Calculations with MACE-MPA-0 in MACE 0.3.16 supply the Poisson's ratio and formation energy of the 7 crystals of three elements gathered in the following table. Only the mean atomic mass was not calculated, since it follows directly from the formula.

| crystal | structure | mean atomic mass (u) | Poisson's ratio | formation energy (eV/atom) |
|---|---|---|---|---|
| NaGaCd2 | F-43m | 79.38 | 0.38 | -0.05 |
| TaNbO4 | Cmmm | 56.31 | 0.36 | -2.69 |
| Ti2Nb3N5 | R-3m | 44.45 | 0.32 | -1.30 |
| ScSbO3 | R3m | 42.94 | 0.31 | -2.55 |
| MgZn5Se6 | P3m1 | 68.75 | 0.31 | -0.81 |
| Ta2Al3C4 | P6_3/mmc | 54.54 | 0.27 | -0.32 |
| AlP3O9 | Cc | 20.30 | 0.17 | -2.52 |

At the top of the range in Poisson's ratio stands NaGaCd2 with 0.38, while AlP3O9, with 0.17, sits at the bottom. In general, a higher mean atomic mass goes together with a higher Poisson's ratio, though not in every case. For MgZn5Se6, the mean atomic mass of 68.75 u exceeds the 44.45 u of Ti2Nb3N5, yet its Poisson's ratio is lower, 0.31 against 0.32, contrary to the trend.